The table below gives the gap between filled and empty levels and outward shift of the neighbours of 8 point defects in crystals that contain arsenic, calculated with r2SCAN+D3(BJ)-ATM in the unnamed code.

```json
[
  {"crystal": "Ga2AsP", "crystal structure": "Pm", "defect": "Ga vacancy (site 6 of 6), cell of 23 atoms", "gap between filled and empty levels (eV)": 0.000, "mean outward shift of neighbours (Å)": -0.078},
  {"crystal": "AlGaInAs3", "crystal structure": "Cm", "defect": "As vacancy (next to 2 Al and 2 In), cell of 35 atoms", "gap between filled and empty levels (eV)": 0.000, "mean outward shift of neighbours (Å)": -0.203},
  {"crystal": "Ga3InSb3As", "crystal structure": "Amm2", "defect": "Sb vacancy (next to 2 Ga and 2 In), cell of 31 atoms", "gap between filled and empty levels (eV)": 0.000, "mean outward shift of neighbours (Å)": -0.501},
  {"crystal": "GaInAs2", "crystal structure": "R3m", "defect": "As-on-In antisite, cell of 28 atoms", "gap between filled and empty levels (eV)": 0.068, "mean outward shift of neighbours (Å)": -0.010},
  {"crystal": "AlIn5As6", "crystal structure": "Cm", "defect": "As-on-In antisite (site 1 of 5), cell of 36 atoms", "gap between filled and empty levels (eV)": 0.163, "mean outward shift of neighbours (Å)": -0.014},
  {"crystal": "Al3Ga3Sb5As", "crystal structure": "Cm", "defect": "As-on-Sb antisite (site 3 of 5), cell of 24 atoms", "gap between filled and empty levels (eV)": 0.303, "mean outward shift of neighbours (Å)": -0.126},
  {"crystal": "MgBe2As2", "crystal structure": "P-3m1", "defect": "Be-on-Mg antisite, cell of 45 atoms", "gap between filled and empty levels (eV)": 0.842, "mean outward shift of neighbours (Å)": -0.018},
  {"crystal": "Al2In2AsP3", "crystal structure": "Amm2", "defect": "In-on-Al antisite (next to 4 P), cell of 32 atoms", "gap between filled and empty levels (eV)": 1.709, "mean outward shift of neighbours (Å)": 0.142}
]
```

Crystals with a larger outward shift of the neighbours tend, on the whole, to have a larger gap between filled and empty levels as well. For the As-on-In antisite in GaInAs2 and the As-on-Sb antisite in Al3Ga3Sb5As the tendency is reversed. The outward shift of the neighbours is -0.010 Å for the As-on-In antisite in GaInAs2 and -0.126 Å for the As-on-Sb antisite in Al3Ga3Sb5As, while the gap between filled and empty levels is 0.068 eV and 0.303 eV, so that the gap between filled and empty levels of the As-on-In antisite in GaInAs2 is smaller despite its larger outward shift of the neighbours. The 5 crystals that contain gallium have a mean gap between filled and empty levels of 0.074 eV, the others one of 0.905 eV.